## Calculated formation energy, band gap and effective electron mass for crystals of three elements

The table below lists the formation energy, band gap and effective electron mass of 21 crystals of three elements, all calculated with TPSS in VASP 6.6.1.

```json
[
  {"crystal": "KGeI3", "structure": "cubic perovskite", "formation energy (eV/atom)": -0.87, "band gap (eV)": 0.56, "electron mass (mₑ)": 0.10},
  {"crystal": "CuAsF4", "structure": "R-3m", "formation energy (eV/atom)": -1.41, "band gap (eV)": 0.68, "electron mass (mₑ)": 1.13},
  {"crystal": "CuBiF4", "structure": "R-3m", "formation energy (eV/atom)": -1.76, "band gap (eV)": 0.80, "electron mass (mₑ)": 0.89},
  {"crystal": "TaFeSb", "structure": "half-Heusler", "formation energy (eV/atom)": -0.25, "band gap (eV)": 0.90, "electron mass (mₑ)": 0.34},
  {"crystal": "LuYO3", "structure": "cubic perovskite", "formation energy (eV/atom)": -2.90, "band gap (eV)": 1.04, "electron mass (mₑ)": 0.54},
  {"crystal": "Sc5InN6", "structure": "P-6m2", "formation energy (eV/atom)": -1.52, "band gap (eV)": 1.17, "electron mass (mₑ)": 0.59},
  {"crystal": "Ga3InO6", "structure": "Cm", "formation energy (eV/atom)": -1.77, "band gap (eV)": 1.69, "electron mass (mₑ)": 0.21},
  {"crystal": "InAlN2", "structure": "R-3m", "formation energy (eV/atom)": -0.43, "band gap (eV)": 1.74, "electron mass (mₑ)": 0.17},
  {"crystal": "Al4As3P", "structure": "Pm", "formation energy (eV/atom)": -0.52, "band gap (eV)": 1.79, "electron mass (mₑ)": 0.31},
  {"crystal": "LiInO2", "structure": "I4_1/amd", "formation energy (eV/atom)": -1.78, "band gap (eV)": 1.97, "electron mass (mₑ)": 0.28},
  {"crystal": "AlGa5N6", "structure": "R3", "formation energy (eV/atom)": -0.68, "band gap (eV)": 2.13, "electron mass (mₑ)": 0.18},
  {"crystal": "AlBiO3", "structure": "R3m", "formation energy (eV/atom)": -2.20, "band gap (eV)": 2.43, "electron mass (mₑ)": 0.28},
  {"crystal": "HfPbO3", "structure": "cubic perovskite", "formation energy (eV/atom)": -2.60, "band gap (eV)": 2.47, "electron mass (mₑ)": 0.26},
  {"crystal": "InPS4", "structure": "I-4", "formation energy (eV/atom)": -0.37, "band gap (eV)": 2.55, "electron mass (mₑ)": 0.44},
  {"crystal": "AlPS4", "structure": "I-4", "formation energy (eV/atom)": -0.58, "band gap (eV)": 2.61, "electron mass (mₑ)": 0.89},
  {"crystal": "SrZrO3", "structure": "cubic perovskite", "formation energy (eV/atom)": -3.33, "band gap (eV)": 3.43, "electron mass (mₑ)": 0.50},
  {"crystal": "HfZnO3", "structure": "R3c", "formation energy (eV/atom)": -2.68, "band gap (eV)": 3.57, "electron mass (mₑ)": 0.38},
  {"crystal": "Na4IBr3", "structure": "Pm-3m", "formation energy (eV/atom)": -1.59, "band gap (eV)": 4.23, "electron mass (mₑ)": 0.32},
  {"crystal": "AlB5N6", "structure": "R3", "formation energy (eV/atom)": -1.08, "band gap (eV)": 5.24, "electron mass (mₑ)": 0.45},
  {"crystal": "NaLiCl2", "structure": "P4/mmm", "formation energy (eV/atom)": -1.82, "band gap (eV)": 5.72, "electron mass (mₑ)": 0.44},
  {"crystal": "SiCO4", "structure": "Imm2", "formation energy (eV/atom)": -1.75, "band gap (eV)": 5.84, "electron mass (mₑ)": 0.69}
]
```

Of the crystals in the table, TaFeSb has the highest formation energy (-0.25 eV/atom) and SrZrO3 the lowest formation energy (-3.33 eV/atom). Knowing the band gap of a crystal here tells you little about its formation energy.